Maximum atomic spin moment and gap between filled and empty levels across point defects in crystals that contain tellurium

Calculations with r2SCAN in the unnamed plane-wave code supplied the maximum atomic spin moment and gap between filled and empty levels shown for the 6 point defects in crystals that contain tellurium in this table. The crystal structures used here had been relaxed beforehand with rVV10.

| crystal | crystal structure | defect | max. spin moment of an atom (μB) | gap between filled and empty levels (eV) |
|---|---|---|---|---|
| Zr4Te3Se3S2 | P3m1 | I-doped, cell of 36 atoms | 0.131 | 0.000 |
| Zr2TeSe2S | P3m1 | Ta-doped, cell of 24 atoms | 0.322 | 0.000 |
| MoTeSe | P-6m2 | Br-doped, cell of 24 atoms | 0.465 | 0.223 |
| WMo3Te8 | P-6m2 | Te vacancy (site 2 of 4), cell of 35 atoms | 0.531 | 0.635 |
| WMo3Te7Se | P3m1 | Te vacancy (site 1 of 7), cell of 35 atoms | 0.618 | 0.508 |
| Sc2Ge2Te5 | P-3m1 | H interstitial, cell of 37 atoms | 0.659 | 0.684 |

The maximum atomic spin moment ranges from 0.131 μB for I-doped Zr4Te3Se3S2 to 0.659 μB for the H interstitial in Sc2Ge2Te5. On the whole, the gap between filled and empty levels follows the maximum atomic spin moment. Where the maximum atomic spin moment is larger, the gap between filled and empty levels is usually larger too. Compare the Te vacancy in WMo3Te7Se with the Te vacancy in WMo3Te8. The former has the larger maximum atomic spin moment, 0.618 μB against 0.531 μB, but its gap between filled and empty levels is smaller, 0.508 eV against 0.635 eV. The 3 crystals that contain molybdenum have a mean maximum atomic spin moment of 0.538 μB, while the remaining ones average 0.371 μB.